Calculations with CAM-B3LYP in VASP give the band gaps of the 6 crystals that contain tellurium listed below. The crystal structures had been relaxed with PBEsol before these calculations. The column of mean atomic masses is derived from the formulas rather than computed.

| crystal | mean atomic mass (u) | band gap (eV) |
|---|---|---|
| HgTe (wurtzite) | 164 | 2.1 |
| In3AuP2Te2 (P-4m2) | 107 | 2.7 |
| In3AgP2Te2 (P-4m2) | 96 | 3.3 |
| KIn3P2Te2 (P-4m2) | 88 | 3.7 |
| NaIn3P2Te2 (P-4m2) | 86 | 3.8 |
| LiIn3P2Te2 (P-4m2) | 84 | 4.2 |

LiIn3P2Te2 has the largest band gap in the table, 4.2 eV, and HgTe has the smallest, at 2.1 eV. Here the band gap and the mean atomic mass order all crystals in exactly opposite ways. In the series LiIn3P2Te2 4.2 eV, NaIn3P2Te2 3.8 eV, KIn3P2Te2 3.7 eV, only one element changes, moving down its group, and each step lowers the band gap.